## Calculated change in volume per atom, distance to the site's neighbours and substitution energy of point defects in crystals that contain aluminium

Here we look at 12 point defects in crystals that contain aluminium. For each one, the table gives the change in volume per atom, distance to the site's neighbours and substitution energy, calculated with MACE-MPA-0+D3(BJ) using MACE.

\begin{tabular}{lrrrrr}
\hline
crystal & crystal structure & defect & change in volume (\%) & mean distance to neighbours (Å) & substitution energy (eV) \\
\hline
TaAlO4 & I4\_1md & Si-doped, cell of 36 atoms & -1.29 & 1.8374 & 1.3 \\
Ga3AlAs4 & Pm & Si-doped, cell of 32 atoms & -1.09 & 2.3936 & 0.6 \\
AlSb & zinc blende & Ge-doped, cell of 32 atoms & -0.81 & 2.4889 & 0.7 \\
InAlSb2 & P-4m2 & Ga-doped, −2.25\% biaxial strain in the (001) plane, cell of 32 atoms & 0.02 & 2.6582 & -0.1 \\
Al2In4Sb5P & P3m1 & Te-doped, cell of 36 atoms & 0.13 & 2.8358 & -0.3 \\
GaAlN2 & Pmn2\_1 & O-doped, cell of 32 atoms & 0.67 & 2.0204 & -1.8 \\
Al2AsP & R3m & Te-doped, cell of 28 atoms & 1.14 & 2.6658 & 0.3 \\
Al4Ga2P3N3 & P3m1 & Sn-doped, cell of 48 atoms & 1.22 & 2.4351 & 1.4 \\
AlGa5AsP5 & Pm & Sn-doped, cell of 24 atoms & 1.68 & 2.5250 & 1.0 \\
Al3B2P5 & Imm2 & S-doped, cell of 30 atoms & 1.86 & 2.3620 & -0.6 \\
Al2Se2BrCl & Pmm2 & Te-doped, −1.2\% biaxial strain in the (001) plane, cell of 24 atoms & 2.66 & 2.5818 & 2.2 \\
Sr3Al2O6 & I4/mmm & S-doped, cell of 44 atoms & 3.48 & 2.1964 & 4.5 \\
\hline
\end{tabular}

The largest distance to the site's neighbours belongs to Te-doped Al2In4Sb5P (2.8358 Å), and the smallest to Si-doped TaAlO4 (1.8374 Å). Knowing the substitution energy of a crystal here does not tell you much about its distance to the site's neighbours. If you take only the 3 crystals that contain antimony, their distance to the site's neighbours averages 2.6610 Å, compared with 2.3353 Å for the rest.

The defects are neutral. Their energies assume that atoms are exchanged with the pure elements.